## Calculated formation energy, density, Fermi velocity and volume per atom of crystals of two elements

This section treats 8 crystals of two elements. The table gives their formation energy, density, Fermi velocity and volume per atom, each computed with LDA in SIESTA.

```
crystal    structure  formation energy (eV/atom)  density (g/cm³)  mean Fermi velocity (×10⁵ m/s)  volume per atom (Å³)
CoGe     zinc blende                        0.61              6.4                           5.077                  17.1
HfTa3          P-6m2                        0.30             16.5                           3.990                  18.1
PtRu         WC type                        0.12             17.6                           3.765                  14.0
Ta3In         P4/mmm                        0.04             15.2                           3.727                  17.9
Nb3W            P2/m                       -0.03             11.5                           4.987                  16.7
Nb3Ru          Fm-3m                       -0.21              9.8                           5.424                  16.0
Pt3Mo         I4/mmm                       -0.31             19.3                           4.358                  14.7
LiBi          P4/mmm                       -0.43              7.9                          14.156                  22.6
```

- The density and the Fermi velocity largely run against each other: where the density is higher, the Fermi velocity is usually lower.
- One exception concerns Pt3Mo and Ta3In: Pt3Mo has the higher density, 19.3 g/cm³ compared with 15.2 g/cm³, but its Fermi velocity, 4.358 ×10⁵ m/s, is higher than the 3.727 ×10⁵ m/s of Ta3In.
- Among these crystals, LiBi has the highest Fermi velocity, 14.156 ×10⁵ m/s, and Ta3In the lowest, 3.727 ×10⁵ m/s.